Worked example: minimum direct gaps of crystals that contain carbon

The following table contains calculated values of minimum direct gaps for 13 crystals that contain carbon. The calculations were carried out in GPAW with PBE. A different method, PBEsol, had been used to relax the crystal structures before these calculations were made. The mean atomic mass in the table is not a result of the calculations. It follows directly from the formula.

| crystal | structure | mean atomic mass (u) | minimum direct gap (eV) |
|---|---|---|---|
| ScAlTeC | R3m | 52.89 | 0.83 |
| ZrC | P6_3mc | 51.62 | 0.72 |
| BaSnC2S2N2Cl2 | Pm | 44.31 | 2.78 |
| ScZnAlC2 | P-4m2 | 32.27 | 0.60 |
| Si4SnC5 | I-4m2 | 29.11 | 1.22 |
| Ti3CO8 | R3m | 23.63 | 2.61 |
| SrLi4CS | P-6m2 | 22.78 | 0.98 |
| Al2CO | P-6m2 | 20.49 | 1.88 |
| Mg2C | antifluorite | 20.21 | 1.44 |
| NaC | I4_1/acd | 17.50 | 3.51 |
| CO2 | P6_222 | 14.67 | 6.38 |
| Be2C | antifluorite | 10.01 | 4.24 |
| LiC | Immm | 9.48 | 3.54 |

- It can be seen that mean atomic mass and minimum direct gap mostly run in opposite directions: the crystals with a higher mean atomic mass usually have a smaller minimum direct gap.
- The trend does not hold everywhere. Compared with SrLi4CS, BaSnC2S2N2Cl2 has a higher mean atomic mass (44.31 u against 22.78 u), but its minimum direct gap is larger (2.78 eV against 0.98 eV).
- A second case of this kind is given by ScAlTeC and ScZnAlC2. The mean atomic mass is 52.89 u for ScAlTeC and 32.27 u for ScZnAlC2, so it is higher for ScAlTeC. The minimum direct gap, however, is 0.83 eV for ScAlTeC and 0.60 eV for ScZnAlC2, which means that it is larger for ScAlTeC.